## Calculated minimum direct gaps of crystals of space group Imm2

This section reports the minimum direct gaps of 12 crystals of space group Imm2. The values were calculated with VASP, using HSE06+D3(BJ). The geometries were taken from an earlier relaxation with PBEsol. Mean atomic masses were derived from the formulas and are not outputs of the calculations.

| crystal | mean atomic mass (u) | minimum direct gap (eV) |
|---|---|---|
| Al2GaAs2P | 51 | 2.4 |
| Al2Ga3Sb5 | 87 | 1.3 |
| B3Sb2As | 58 | 1.9 |
| Cd4HgTe3Se2 | 119 | 1.0 |
| MgCdHg3Se5 | 113 | 0.8 |
| Al5As4P | 47 | 2.1 |
| Mg3Te2Se | 68 | 3.1 |
| SiGe2SnO8 | 35 | 3.6 |
| MgCdHg3Te5 | 138 | 0.8 |
| Al4GaSb5 | 79 | 1.9 |
| CdHg2Te3 | 149 | 0.4 |
| ZnCd4Se2S3 | 77 | 1.8 |

An inverse relation between mean atomic mass and minimum direct gap is observed: a higher mean atomic mass mostly goes with a smaller minimum direct gap. A counterexample is Mg3Te2Se, whose mean atomic mass (68 u) is higher than that of Al5As4P (47 u) but whose minimum direct gap (3.1 eV) is larger than the value for Al5As4P (2.1 eV). Averaged over the 4 crystals that contain mercury, the minimum direct gap is 0.8 eV. For the remaining crystals the mean is 2.3 eV.

Calculations of this kind do not show whether all of these crystals can be made, and some of them exist only on paper.